# Calculated formation energy, volume per atom and net spin moment per atom of crystals of space group P-6m2 that contain manganese

For 16 crystals of space group P-6m2 that contain manganese, the formation energy, volume per atom and net spin moment per atom were calculated with PBE using GPAW. The results are given in the table below.

```
crystal     formation energy (eV/atom)  volume per atom (Å³)  net moment per atom (μB)
Mn4Bi3As                          0.16                  21.5                      1.71
NbMnFe4                          -0.05                  12.8                      1.66
Na2MnZnO4                        -1.30                  13.2                      0.36
Zr3Mn3Sn2                        -0.01                  19.2                      1.19
MnFeNi2Ge2                       -0.19                  12.5                      0.88
MnZnAl9Mo                        -0.04                  16.1                      0.11
Mn2PI                            -0.01                  20.0                      1.89
Sc3Mn3Sn2                        -0.09                  19.0                      1.02
Mn4Sb3As                         -0.04                  19.2                      1.56
MnAl9CdMo                        -0.04                  16.6                      0.09
Mn4AlInC2                        -0.08                  12.0                      0.97
Ta3Mn3Sn2                         0.13                  16.8                      0.64
MnZnAl9W                          0.00                  16.1                      0.11
Mn3Al3IrSn                       -0.07                  14.3                      0.70
CaMg4Mn                           0.22                  24.5                      0.64
Mn2BiSb                           0.11                  21.7                      1.68
```

The largest volume per atom in the set belonged to CaMg4Mn, at 24.5 Å³, while Mn4AlInC2 had the smallest volume per atom, at 12.0 Å³. The formation energy tended to be higher where the volume per atom was larger, with some exceptions. An exception was Mn4Sb3As, whose volume per atom of 19.2 Å³ exceeded the 16.1 Å³ of MnZnAl9W, while its formation energy of -0.04 eV/atom was lower than the 0.00 eV/atom of MnZnAl9W.